Results: band gap and energy above the bulk for single layers

I ran PBE+D3(BJ) calculations in VASP 6.6.1 for 17 single layers and collected their band gap and energy above the bulk in the table below.

\begin{tabular}{lrr}
\hline
crystal & band gap (eV) & energy above the bulk (J/m²) \\
\hline
Ga2BiSbTe6 & 0.28 & 0.357 \\
SbP2 & 0.00 & 0.926 \\
Ti2PTe2 & 0.00 & 0.642 \\
GaTlTeS & 0.00 & 0.330 \\
CaH2O2 & 3.68 & 0.487 \\
TaPbPCl & 0.00 & 0.362 \\
ZrHfTiSe6 & 0.00 & 0.472 \\
HfSbCl & 0.00 & 0.413 \\
YBiTe3 & 1.24 & 0.472 \\
Hf3Te3Se2S & 0.00 & 0.446 \\
CrNiO4 & 0.00 & 0.319 \\
Zr3TaTe8 & 0.00 & 0.598 \\
SbBr3 & 2.47 & 0.177 \\
YZrCl2 & 0.00 & 0.284 \\
CdSiS3 & 0.00 & 0.406 \\
Ga3Te2Se & 1.44 & 0.318 \\
Hf2PS2Cl & 0.23 & 0.391 \\
\hline
\end{tabular}

I see no clear relation between band gap and energy above the bulk in this table. I get the highest energy above the bulk for SbP2, at 0.926 J/m², and the lowest energy above the bulk for SbBr3, at 0.177 J/m². The 4 crystals that contain phosphorus have a mean energy above the bulk of 0.580 J/m², the others one of 0.391 J/m².